The following table contains calculated Young's modulus, elastic constant C12 and elastic constant C11 for 9 crystals that contain gold. The calculations used PET-MAD-S 1.6 as implemented in UPET.

| crystal | Young's modulus (GPa) | C12 (GPa) | C11 (GPa) |
|---|---|---|---|
| InAu2Pd (P4/mmm) | 60.51 | 115 | 140.3 |
| MgAuF3 (cubic perovskite) | 102.33 | 68 | 166.1 |
| InCuAu2 (Heusler) | 20.18 | 117 | 117.6 |
| AgAuPd6Sn4 (P-3m1) | 65.57 | 108 | 169.8 |
| AuGe2 (fluorite) | 44.50 | 82 | 129.5 |
| Ba2AuP (Heusler) | 56.86 | 20 | 87.8 |
| CuAuPdSn2 (P3m1) | 53.21 | 89 | 122.6 |
| NaAuAs (P6_3/mmc) | 36.26 | 89 | 116.8 |
| CuAu6 (R-3m) | 67.11 | 109 | 159.0 |

The table shows a tendency for the Young's modulus to rise with the elastic constant C11. Although InCuAu2 has a higher elastic constant C11 than Ba2AuP (117.6 GPa and 87.8 GPa), its Young's modulus of 20.18 GPa is lower than the 56.86 GPa of Ba2AuP. Of the crystals listed, MgAuF3 has the highest Young's modulus (102.33 GPa) and InCuAu2 the lowest (20.18 GPa).